For 9 crystals of three elements, the table gives the minimum direct gaps as obtained from PBEsol+D3 calculations carried out with GPAW. Before these calculations, the structures were relaxed with a different method, PBEsol. Unlike the other columns, the mean atomic mass needs no calculation. It is fixed by the formula alone.

\begin{tabular}{lrr}
\hline
crystal & minimum direct gap (eV) & mean atomic mass (u) \\
\hline
BaCO3 (R-3c) & 4.32 & 39.5 \\
SrSi6N8 (Imm2) & 3.53 & 24.5 \\
CdSO4 (Pmn2\_1) & 3.40 & 34.7 \\
La2SO2 (P-3m1) & 3.16 & 68.4 \\
BaMg2Sb2 (P-3m1) & 1.53 & 85.9 \\
MgCdTe2 (P3m1) & 1.23 & 98.0 \\
Ga2CdTe4 (I-4) & 1.13 & 108.9 \\
Zn2TeS (R3m) & 0.27 & 72.6 \\
Cd3TeSe2 (Cmc2\_1) & 0.21 & 103.8 \\
\hline
\end{tabular}

As a rule, though not always, a crystal with a higher mean atomic mass has a smaller minimum direct gap. The trend does not hold for MgCdTe2 and Zn2TeS. With 98.0 u, MgCdTe2 has the higher mean atomic mass (against 72.6 u for Zn2TeS), but its minimum direct gap is larger: 1.23 eV against 0.27 eV. Among the entries, 4 crystals contain tellurium. Their minimum direct gap averages 0.71 eV, while the others average 3.19 eV.